Table contents: volume per atom and density of 9 crystals of space group Fmmm, from r2SCAN calculations performed with the unnamed plane-wave code. Unlike the other columns, the mean atomic mass follows from the chemical formula rather than from calculation.

```
crystal       volume per atom (Å³)  density (g/cm³)  mean atomic mass (u)
Al7Ni                       14.837             3.46                    31
Sc3GaN4                     10.960             4.94                    33
Ni3CuO4                      9.924             6.35                    38
Al6NiRh3IrRu                13.022             8.74                    69
ZrMoSi                      16.358             7.28                    72
GaCu5Hg2                    14.197            11.53                    99
TaMo2                       16.338            12.63                   124
AlW2                        15.496            14.10                   132
Ta3W2                       17.068            17.72                   182
```

The volume per atom of Ta3W2, 17.068 Å³, is the maximum of the set. The minimum, 9.924 Å³, belongs to Ni3CuO4. In most cases the mean atomic mass is higher where the volume per atom is larger. For Al7Ni and Ni3CuO4 the trend does not hold: Al7Ni has the larger volume per atom (14.837 Å³, 9.924 Å³ for Ni3CuO4), and its mean atomic mass of 31 u is lower than the 38 u of Ni3CuO4. Averaged over the 3 crystals that contain nickel, the volume per atom is 12.594 Å³. The other crystals average 15.070 Å³.